The density of states near the Fermi level and Fermi velocity shown in the table for 12 crystals of three elements are not measured but computed, using WC as implemented in SIESTA. Before these calculations, the crystal structures had been relaxed with a different method, namely r2SCAN. The column for mean atomic mass stands apart from the rest, because it is determined by the formula rather than obtained from the calculations.

```
crystal            mean atomic mass (u)  DOS within 0.2 eV of the Fermi level (states/eV per atom)  mean Fermi velocity (×10⁵ m/s)
TiMoC2 (R-3m)                      42.0                                                       0.34                             5.2
TaNbC2 (R-3m)                      74.5                                                       0.34                             7.3
TiVN2 (R-3m)                       31.7                                                       0.54                             4.7
Nb2AsP (Imm2)                      72.9                                                       0.19                             3.1
LiNi2Si (Heusler)                  38.1                                                       0.58                             5.1
Cu2AgPt (Pmm2)                    107.5                                                       0.35                             6.9
Nb2AlC (R3m)                       56.2                                                       0.39                             4.9
La2InSi (Amm2)                    105.2                                                       1.01                             2.3
FeNi2Pd (R3m)                      69.9                                                       1.25                             2.5
V2CrFe (Heusler)                   52.4                                                       0.50                             2.8
La2AlSi (Amm2)                     83.2                                                       0.96                             2.5
TiTaRu2 (P4/mmm)                  107.7                                                       0.91                             2.9
```

As a tendency, the crystals whose Fermi velocity is higher show a lower density of states near the Fermi level, even if a few do not fit. Compare LiNi2Si with Nb2AsP: LiNi2Si has the higher Fermi velocity, 5.1 ×10⁵ m/s against 3.1 ×10⁵ m/s, while its density of states near the Fermi level of 0.58 states/eV per atom is higher than the 0.19 states/eV per atom of Nb2AsP. Grouping the table in two, the 3 crystals that contain niobium reach a mean density of states near the Fermi level of 0.31 states/eV per atom, and the other crystals one of 0.72 states/eV per atom.